Using SevenNet with SevenNet-l3i5, we calculated the surface energy and mean nearest-neighbour distance of 13 films with (10-11) faces. Here are the numbers.

| crystal | crystal structure | film | surface energy (J/m²) | mean nearest-neighbour distance (Å) |
|---|---|---|---|---|
| CoAs2O6(10-11) | P-31m | 12.1 Å | 0.685 | 1.856 |
| Ti(10-11) | hcp | 6.6 Å | 1.188 | 2.783 |
| NaNbO3(10-11) | R-3 | 17.9 Å | 0.622 | 1.997 |
| Re(10-11) | hcp | 10.5 Å | 2.462 | 2.711 |
| Ni2Pt(10-11) | P-3m1 | 10.7 Å | 2.066 | 2.464 |
| AlB2(10-11) | P6/mmm | 18.3 Å | 1.275 | 1.911 |
| SrAl2Si2(10-11) | P-3m1 | 9.7 Å | 0.603 | 2.629 |
| Ag2Pd7(10-11) | P-31m | 10.6 Å | 1.318 | 2.722 |
| HfCu2P2(10-11) | P-3m1 | 8.6 Å | 1.321 | 2.359 |
| AlGaO3(10-11) | R-3 | 16.1 Å | 1.611 | 1.861 |
| PtTe(10-11) | R-3m | 10.1 Å | 0.714 | 2.586 |
| ZrCo6Ge6(10-11) | P6/mmm | 7.6 Å | 1.273 | 2.411 |
| FeNi(10-11) | R-3m | 8.5 Å | 1.817 | 2.420 |

The mean nearest-neighbour distance is largest for Ti(10-11) (2.783 Å) and smallest for CoAs2O6(10-11) (1.856 Å). The mean nearest-neighbour distance and the surface energy appear unrelated in this table, at least in any clear way. Re(10-11) and Ag2Pd7(10-11) have nearly the same mean nearest-neighbour distance (2.711 Å and 2.722 Å), but clearly different surface energies: 2.462 J/m² for Re(10-11) and 1.318 J/m² for Ag2Pd7(10-11).